Entries: 12 crystals of space group P4/mmm that contain nitrogen. Columns: elastic constant C12 and Young's modulus, as calculated with PBEsol in the unnamed code.

| crystal | C12 (GPa) | Young's modulus (GPa) |
|---|---|---|
| Li5HfAs2N | 30 | 120.4 |
| Li5MoAs2N | 49 | 130.9 |
| GaInN2 | 70 | 287.9 |
| MgZr2N3Cl | 87 | 196.0 |
| Y2Sc5GaN8 | 95 | 332.6 |
| TiAlN2 | 113 | 477.0 |
| Zr2AsN | 158 | 228.9 |
| ZrCrN2 | 169 | 384.5 |
| ZrCrCN | 179 | 387.8 |
| ZrHf3N4 | 235 | 415.9 |
| HfTi2NbN4 | 239 | 455.4 |
| ZrHf2NbN4 | 261 | 413.2 |

Crystals with a higher Young's modulus mostly have a higher elastic constant C12. TiAlN2 and ZrCrCN run against this: TiAlN2 has the higher Young's modulus (477.0 GPa against 387.8 GPa), yet its elastic constant C12 is lower, 113 GPa against 179 GPa.